Here are 15 point defects in crystals that contain silicon with their density of states near the Fermi level, change in volume per atom and distance to the site's neighbours. None of these numbers were measured. They come from PBEsol calculations run in VASP.

```
crystal	crystal structure	defect	DOS within 0.4 eV of the Fermi level (states/eV per atom)	change in volume (%)	mean distance to neighbours (Å)
SiGeSn2	P3m1	Ga-doped, cell of 32 atoms	0.13	-1.6	2.5385
NiSi2	fluorite	12.5% Co	0.25	-1.0	2.2993
Ti4Si3Ge	Fmmm	Al-doped, cell of 32 atoms	0.60	-0.2	2.7283
Mo3Si	Pm-3n	8.33% W	0.46	0.3	2.8270
PdPt3Si3Ge	Pm	8.33% Ga	0.25	0.3	2.6708
Mo5SiB2	I4/mcm	Ge-doped, cell of 32 atoms	0.62	0.5	2.6216
SiGe4Sn	P3m1	Sb-doped, cell of 24 atoms	0.16	0.7	2.6422
SiSn	R3m	Bi-doped, cell of 32 atoms	0.19	0.7	2.8690
TiSi	Cmmm	12.5% Nb	0.60	1.1	2.7509
Ti3NiSi4	Pm	25% Ge	0.55	1.7	2.6149
NiPd2PtSi4	Pm	25% Au	0.30	1.9	2.7098
Co2PdPtSi4	Pm	Au-doped, cell of 32 atoms	0.27	2.2	2.6182
Si5Ge4Sn	R3m	25% Sb	0.35	5.3	2.6172
NiSi	P2_13	12.5% Au	0.41	6.2	2.6037
MoSiC2	P6_3mc	25% P	0.51	11.3	2.2102
```

In this set, the distance to the site's neighbours does not track the change in volume per atom. The two seem unrelated. The distance to the site's neighbours ranges from 2.2102 Å for MoSiC2 with 25% P up to 2.8690 Å for Bi-doped SiSn.